## Birefringence and elastic constant C33 of crystals that contain tellurium

This memo covers 7 crystals that contain tellurium. For each one the table gives the birefringence and elastic constant C33, calculated with PBEsol in VASP.

```json
[
  {"crystal": "NaLaTe2", "structure": "R-3m", "birefringence, extraordinary less ordinary index": -0.335, "C33 (GPa)": 36},
  {"crystal": "KLaTe2", "structure": "R-3m", "birefringence, extraordinary less ordinary index": -0.428, "C33 (GPa)": 37},
  {"crystal": "Mg5Te4Se", "structure": "I-4", "birefringence, extraordinary less ordinary index": -0.002, "C33 (GPa)": 48},
  {"crystal": "RbYTe2", "structure": "R-3m", "birefringence, extraordinary less ordinary index": -0.442, "C33 (GPa)": 51},
  {"crystal": "Na2TeO3", "structure": "P-3", "birefringence, extraordinary less ordinary index": -0.118, "C33 (GPa)": 59},
  {"crystal": "K3NaTe2O8", "structure": "P-3m1", "birefringence, extraordinary less ordinary index": 0.022, "C33 (GPa)": 78},
  {"crystal": "SrPtTeO6", "structure": "P312", "birefringence, extraordinary less ordinary index": -0.442, "C33 (GPa)": 111}
]
```

Elastic constant C33 and birefringence do not appear to be related in any obvious way here.